Calculated Poisson's ratio, Young's modulus and mean nearest-neighbour distance of crystals of space group Cm

Each row of the table is one of 17 crystals of space group Cm. The columns give the Poisson's ratio, Young's modulus and mean nearest-neighbour distance. These are results of rVV10 calculations in the unnamed code.

| crystal | Poisson's ratio | Young's modulus (GPa) | mean nearest-neighbour distance (Å) |
|---|---|---|---|
| Bi2Te2Se | 0.2937 | 39 | 3.0716 |
| Sb4TeSe5 | 0.2547 | 55 | 2.9045 |
| Sc3BiTe2Se4 | 0.2616 | 49 | 2.7824 |
| WMoTe4 | 0.2407 | 62 | 2.7658 |
| AsP3Te6 | 0.2930 | 38 | 2.6803 |
| W4Te5Se3 | 0.2229 | 71 | 2.6553 |
| W2Te3S | 0.2192 | 71 | 2.6035 |
| W4TeSe7 | 0.2279 | 81 | 2.5890 |
| W4Te5S3 | 0.2339 | 71 | 2.5734 |
| BiSb2AsS6 | 0.3276 | 25 | 2.5146 |
| Ga4Te2SeS | 0.2762 | 39 | 2.5079 |
| Ga4TeSe2S | 0.2611 | 43 | 2.4894 |
| W3Te5O | 0.2674 | 56 | 2.4682 |
| NbMoS4 | 0.2562 | 80 | 2.4536 |
| Pd2SiGeS6 | 0.3114 | 34 | 2.2509 |
| CrW2MoO12 | 0.2132 | 102 | 1.7504 |
| AsPN2F4 | 0.3171 | 19 | 1.6375 |

In this table the Poisson's ratio and the mean nearest-neighbour distance show no clear relation. The largest mean nearest-neighbour distance in the table belongs to Bi2Te2Se, at 3.0716 Å. The smallest belongs to AsPN2F4, at 1.6375 Å.